### Calculated density of states near the Fermi level, surface energy and work function for films that contain indium

Below are 10 films that contain indium. For each one, the table shows the density of states near the Fermi level, surface energy and work function that come out of our PBEsol calculations in GPAW.

```
crystal            crystal structure    film  DOS within 0.2 eV of the Fermi level (states/eV per atom)  surface energy (J/m²)  work function (eV)
InBAs2(11-20)                   P3m1   5.6 Å                                                       0.35                  0.283               4.892
In4Cu(110)                      Ccce  10.9 Å                                                       0.39                  0.660               4.170
In6Sn(110)                      C2/m   9.7 Å                                                       0.42                  0.453               3.961
Al2GaInTe3Se(010)               Immm  11.7 Å                                                       0.42                  0.289               4.168
InCu2Au2Sn(100)                 I4mm   4.0 Å                                                       0.45                  1.012               4.377
In3Ni2(0001)                   P-3m1  10.6 Å                                                       0.47                  1.223               4.179
LiIn2Ru(110)                 Heusler   9.1 Å                                                       0.47                  1.070               4.295
In2Sn(010)                      C2/m   6.7 Å                                                       0.51                  0.447               4.063
InCuO2(11-20)                   P3m1   5.1 Å                                                       0.57                  0.767               4.766
InBi(10-10)                NiAs type  10.8 Å                                                       0.62                  0.396               4.488
```

Of all these crystals, In6Sn(110) shows the smallest work function at 3.961 eV, while InBAs2(11-20) reaches 4.892 eV, the largest work function here. Sorting by density of states near the Fermi level doesn't sort the crystals by work function in any clear way. We get a mean work function of 4.134 eV for the 3 crystals that contain tin and 4.423 eV for all the others.